Listed are 10 point defects in crystals that contain aluminium together with their change in volume per atom, maximum gap near the Fermi level and distance to the site's neighbours. The values were calculated in the unnamed code with r2SCAN.

| crystal | crystal structure | defect | change in volume (%) | max. gap near the Fermi level (eV) | mean distance to neighbours (Å) |
|---|---|---|---|---|---|
| Zn3Al2Se6 | R3 | S-doped, cell of 44 atoms | -0.758 | 2.374 | 2.37 |
| MgAl2O4 | Cmcm | Se-doped, cell of 70 atoms | 3.369 | 4.194 | 2.26 |
| AlBiO3 | R3c | 12.5% Sb | 0.483 | 3.240 | 2.37 |
| AlInP2 | P3m1 | Mg-doped, cell of 32 atoms | 0.770 | 1.867 | 2.52 |
| AlInAs2 | I-42d | 25% Pb | 2.558 | 0.277 | 2.80 |
| ZnAl2O4 | spinel | Ga-doped, cell of 56 atoms | 0.589 | 4.647 | 1.98 |
| ScAlIn2O6 | P-6m2 | N-doped, cell of 30 atoms | 0.573 | 2.285 | 1.98 |
| Al3Ga2InP6 | Cm | Sn-doped, cell of 36 atoms | 1.291 | 1.705 | 2.52 |
| NbAlO4 | C2/m | 16.7% Ga | 0.979 | 4.033 | 1.97 |
| TaAlO4 | Pbcn | Nb-doped, cell of 48 atoms | 0.032 | 3.637 | 2.01 |

The distance to the site's neighbours and the maximum gap near the Fermi level tend to move in opposite directions: where the distance to the site's neighbours is larger, the maximum gap near the Fermi level is mostly smaller. One departure from this pattern concerns Se-doped MgAl2O4 and N-doped ScAlIn2O6. The distance to the site's neighbours of Se-doped MgAl2O4 is larger (2.26 Å against 1.98 Å), while its maximum gap near the Fermi level is larger (4.194 eV against 2.285 eV).

For the subset of 6 crystals that contain oxygen, the average distance to the site's neighbours amounts to 2.09 Å, whereas the other crystals give an average of 2.55 Å. Among the crystals listed, AlInAs2 with 25% Pb has the largest distance to the site's neighbours, at 2.80 Å, and NbAlO4 with 16.7% Ga the smallest, at 1.97 Å.